### Minimum direct gaps of crystals that contain tantalum

Below are the minimum direct gaps of 14 crystals that contain tantalum. They come from r2SCAN calculations in VASP. Structural relaxation was done separately, with LDA. Mean atomic masses are taken from the formula alone.

| crystal | mean atomic mass (u) | minimum direct gap (eV) |
|---|---|---|
| Ca2TaAlO6 (I4/m) | 38.41 | 4.65 |
| K2Li8TaNbO10 (P1) | 25.80 | 4.64 |
| LaTaO4 (P2_1/c) | 63.98 | 4.08 |
| LiTaO3 (R-3c) | 47.18 | 3.95 |
| Ta2Zn4O9 (P-3c1) | 51.16 | 3.63 |
| ScTaO4 (I-4m2) | 48.32 | 3.53 |
| ScTaO4 (P-4m2) | 48.32 | 3.47 |
| LuTaO4 (P-4m2) | 69.99 | 3.39 |
| Ta2O5 (Cmmm) | 63.13 | 3.30 |
| Ta2O5 (Pmm2) | 63.13 | 3.22 |
| TaAlO4 (I-4m2) | 45.32 | 3.00 |
| Ba2TaBiO6 (I4/m) | 76.06 | 2.97 |
| Ta3N5 (Imm2) | 76.61 | 1.77 |
| TaNbN2 (Imm2) | 75.47 | 0.82 |

The minimum direct gap is largest for Ca2TaAlO6, at 4.65 eV, and smallest for TaNbN2, at 0.82 eV. The mean atomic mass largely runs against the minimum direct gap. Crystals with a larger minimum direct gap mostly show a lower mean atomic mass.

Compare LaTaO4 with TaAlO4. The minimum direct gap of LaTaO4 is larger, at 4.08 eV against 3.00 eV. But its mean atomic mass is higher, at 63.98 u against 45.32 u. TaAlO4 and Ba2TaBiO6 nearly match in minimum direct gap: 3.00 eV against 2.97 eV. In mean atomic mass they do not: 45.32 u against 76.06 u.